## Calculated electron affinity, ionisation energy and band gap of films with (110) faces

The table below lists the calculated electron affinity, ionisation energy and band gap of 9 films with (110) faces. All values were obtained with HSE06@PBE in GPAW. The calculations start from structures that had already been relaxed with PBEsol.

```
crystal       crystal structure              film  electron affinity (eV)  ionisation energy (eV)  band gap (eV)
C(110)                  diamond  10.1 Å, H-capped                    0.80                    3.63          2.833
MgZnO2(110)              P4/mmm             8.5 Å                    2.88                    5.87          2.983
SiC(110)            zinc blende  12.3 Å, H-capped                    2.94                    5.68          2.745
AlN(110)            zinc blende             6.2 Å                    2.96                    6.69          3.728
BeTe(110)           zinc blende            17.8 Å                    3.32                    5.55          2.233
GaAs(110)           zinc blende             4.0 Å                    3.42                    5.59          2.177
GaP(110)            zinc blende             3.9 Å                    3.47                    6.03          2.562
MgSiAs2(110)              I-42d            10.5 Å                    4.02                    5.59          1.573
GaN(110)            zinc blende             4.8 Å                    4.03                    6.45          2.426
```

There is a broad tendency for the band gap to be smaller in crystals whose electron affinity is larger. The trend does not hold for AlN(110) and C(110). Although the electron affinity of AlN(110), 2.96 eV, is larger than that of C(110), 0.80 eV, its band gap is larger, at 3.728 eV against 2.833 eV. The same kind of exception also appears for GaP(110) and BeTe(110), where the larger electron affinity belongs to GaP(110) (3.47 eV against 3.32 eV) and yet the band gap of GaP(110) is larger, at 2.562 eV compared with 2.233 eV for BeTe(110). The band gap ranges from 1.573 eV for MgSiAs2(110) up to 3.728 eV for AlN(110). With an almost equal electron affinity, 2.94 eV for SiC(110) and 2.96 eV for AlN(110), the two crystals still differ clearly in their band gap: 2.745 eV against 3.728 eV.